# Computed values of elastic constant C44 and lattice parameter a for crystals with the antifluorite structure

This table gives calculated values of the elastic constant C44 and lattice parameter a for 14 crystals with the antifluorite structure, with every calculation done in GPAW 26.7.0 at the LDA level.

```
crystal  C44 (GPa)  a (Å)
K2Te             7   7.92
K2Se             9   7.43
Na2Se           17   6.65
Mg2Ge           45   6.29
Ag2Se            1   6.21
K2O             11   6.18
Li2Se           30   5.88
Al2Pt           48   5.86
Ga2Pd           28   5.84
Cu2Se            8   5.66
Al2Co           52   5.56
Cu2Ge           32   5.54
Be2Ge           77   5.30
Co2P           101   5.07
```

The elastic constant C44 and the lattice parameter a appear to be inversely linked, since a higher elastic constant C44 generally comes with a smaller lattice parameter a in this set. Not all crystals fit this pattern, as the case of Mg2Ge and Cu2Se shows: the elastic constant C44 of Mg2Ge is higher (45 GPa against 8 GPa), while its lattice parameter a is larger (6.29 Å against 5.66 Å). Of all the crystals in the table, Co2P has the highest elastic constant C44 at 101 GPa, while Ag2Se has the lowest elastic constant C44 at 1 GPa. Among the 5 crystals that contain selenium, the elastic constant C44 averages 13 GPa, whereas the other crystals average 45 GPa. Moving down the group in Li2Se 30 GPa, Na2Se 17 GPa, K2Se 9 GPa, where only one element is varied, the elastic constant C44 becomes smaller with each step.